# Results of a calculation of density and net spin moment per atom for crystals of three elements

The following table gives calculated values of density and net spin moment per atom for 14 crystals of three elements. The calculations were carried out in VASP at the PBEsol level.

```
crystal   structure  density (g/cm³)  net moment per atom (μB)
TiAg2Au      P4/mmm            11.42                     0.250
FeCo2Cu      P4/mmm             9.11                     1.455
NdCdPd        P-62m             9.03                     1.220
FeCoNi2     Heusler             8.96                     1.411
Ta2CuO6        Cmmm             8.47                     0.111
FeCoB          Fmmm             8.16                     0.913
TbInAs        P-6m2             8.07                     1.905
SrRuO3       I4/mcm             6.60                     0.319
FeCoO2        P-3m1             6.55                     1.702
NbFe6Si6     P6/mmm             6.50                     0.535
Ti3Cr2N5       C2/m             5.89                     0.386
VOF            R-3m             5.00                     0.667
MgFeO3          R-3             4.53                     0.400
MnCdS2         P3m1             4.19                     1.250
```

Within the table, TiAg2Au has the highest density, at 11.42 g/cm³, while MnCdS2 has the lowest, at 4.19 g/cm³. The values of net spin moment per atom give no useful indication of the density within this set of crystals.